The table lists the minimum direct gap and formation energy of 14 crystals of 5 elements, calculated with PBEsol in VASP. Mean atomic masses come from the chemical formulas, not from the calculations.

| crystal | minimum direct gap (eV) | formation energy (eV/atom) | mean atomic mass (u) |
|---|---|---|---|
| MgZnCd4Te4Se2 (P3m1) | 0.45 | −0.5295 | 100.64 |
| Zr2HfSnS2O6 (Fmm2) | 1.99 | −2.5629 | 53.31 |
| Li4TaV2BiO12 (R3) | 1.53 | −2.1748 | 35.58 |
| CsRbZrI3Br3 (C2) | 1.85 | −1.6181 | 103.33 |
| BaGaBH2O3 (P6_3/m) | 3.84 | −1.7788 | 33.48 |
| KNaTaNbO6 (R3) | 4.18 | −2.6463 | 43.19 |
| RbKY2Cd2As4 (Cm) | 0.76 | −0.7005 | 82.69 |
| Sc2GaInSiO8 (Cm) | 3.12 | −2.5812 | 33.12 |
| LaScAlBiO6 (I-4) | 2.39 | −2.8977 | 51.58 |
| SnH5CBr3N2 (Amm2) | 0.76 | −0.5507 | 33.62 |
| CaH2CClO3 (C2/m) | 3.62 | −1.7529 | 17.19 |
| YMgGaSnN4 (Pm) | 0.88 | −0.7087 | 44.71 |
| Mg3HgTe2SeS (P3m1) | 0.51 | −0.8277 | 79.97 |
| SrCaHfSnO6 (F-43m) | 3.82 | −2.8526 | 52.09 |

- A larger minimum direct gap mostly goes with a lower formation energy.
- Compared with LaScAlBiO6, BaGaBH2O3 has the larger minimum direct gap (3.84 eV against 2.39 eV) and still the higher formation energy (−1.7788 eV/atom against −2.8977 eV/atom).
- Likewise, CaH2CClO3 does not follow the tendency relative to Zr2HfSnS2O6. Its minimum direct gap is larger (3.62 eV against 1.99 eV), and its formation energy is nevertheless higher (−1.7529 eV/atom against −2.5629 eV/atom).
- At 4.18 eV, the minimum direct gap of KNaTaNbO6 is the largest in the table. That of MgZnCd4Te4Se2, at 0.45 eV, is the smallest.

Some of these crystals exist only on paper, and calculations of this kind do not show which of them can be made.